Calculated volume per atom and density of crystals that contain lead

Calculations with PBE in CP2K 2026.2 give the volume per atom and density of 8 crystals that contain lead, collected in the table. The mean atomic mass requires no calculation, as the formula determines it.

```
crystal      structure  volume per atom (Å³)  density (g/cm³)  mean atomic mass (u)
Si3Ge4Pb          Amm2                24.582            4.914                    73
Ca4Cu2PbBi        R-3m                26.808            5.448                    88
WPb3S6           Fm-3m                26.379            6.281                   100
TiPbSO2         P4/mmm                15.839            6.691                    64
SrPb            P4/mmm                35.884            6.821                   147
Sn2Pb2Te3Se       Pmmm                33.092            6.985                   139
ZrSnPb2O6       P4/mmm                14.551            8.220                    72
HfSnPb2O6         Pmm2                14.416            9.303                    81
```

Crystals with a larger volume per atom tend to have a higher mean atomic mass as well. TiPbSO2 departs from this trend: its volume per atom of 15.839 Å³ exceeds the 14.416 Å³ of HfSnPb2O6, yet its mean atomic mass of 64 u is lower than the 81 u of HfSnPb2O6.

Volumes obtained with PBE tend to exceed experimental values by a small margin, which lowers the calculated densities accordingly.